Bulk modulus, volume per atom, longitudinal speed of sound and effective hole mass: calculated values for crystals of four elements

The table lists the bulk modulus, volume per atom, longitudinal speed of sound and effective hole mass of 12 crystals of four elements, calculated with LDA in CP2K 2026.2.

| crystal | bulk modulus (GPa) | volume per atom (Å³) | longitudinal speed of sound (km/s) | hole mass (mₑ) |
|---|---|---|---|---|
| Al2GaInSb4 (Cm) | 53.50 | 29.485 | 4.274 | 0.11 |
| BPS2O2 (C2) | 57.93 | 14.347 | 6.752 | 0.79 |
| Ga4SbAsP2 (I-4) | 75.47 | 22.130 | 5.240 | 0.12 |
| Al4SbAsP2 (P-42m) | 74.99 | 22.499 | 6.236 | 0.26 |
| Ga2InAs2P (I-4m2) | 72.37 | 23.024 | 4.908 | 0.06 |
| AlGaIn2O6 (P-6m2) | 203.19 | 11.050 | 7.085 | 1.83 |
| Ga2CuPS2 (I-4m2) | 92.54 | 18.505 | 5.834 | 0.23 |
| AlInCdO4 (R3m) | 170.92 | 12.000 | 5.905 | 2.44 |
| Al2InSb2As (Cm) | 57.38 | 27.821 | 4.513 | 0.13 |
| YScP2O8 (I-4m2) | 173.07 | 10.842 | 8.177 | 2.47 |
| CdPbSeS (R3m) | 65.96 | 23.370 | 3.528 | 0.45 |
| AlGaAg2S4 (I-4) | 79.66 | 20.299 | 4.937 | 0.48 |

Crystals with a larger volume per atom tend to have a lower bulk modulus. Ga4SbAsP2 and BPS2O2 run against this tendency. Although the volume per atom of Ga4SbAsP2 is larger, 22.130 Å³ as against 14.347 Å³, its bulk modulus (75.47 GPa) is higher than that of BPS2O2 (57.93 GPa). The mean bulk modulus is 151.28 GPa for the 4 crystals that contain oxygen and 71.48 GPa for all others. The bulk modulus is highest for AlGaIn2O6 (203.19 GPa) and lowest for Al2GaInSb4 (53.50 GPa). With LDA, volumes tend to come out slightly too small, which makes the densities slightly too high. These calculations say nothing about whether each crystal can be made. Some of the crystals exist only on paper.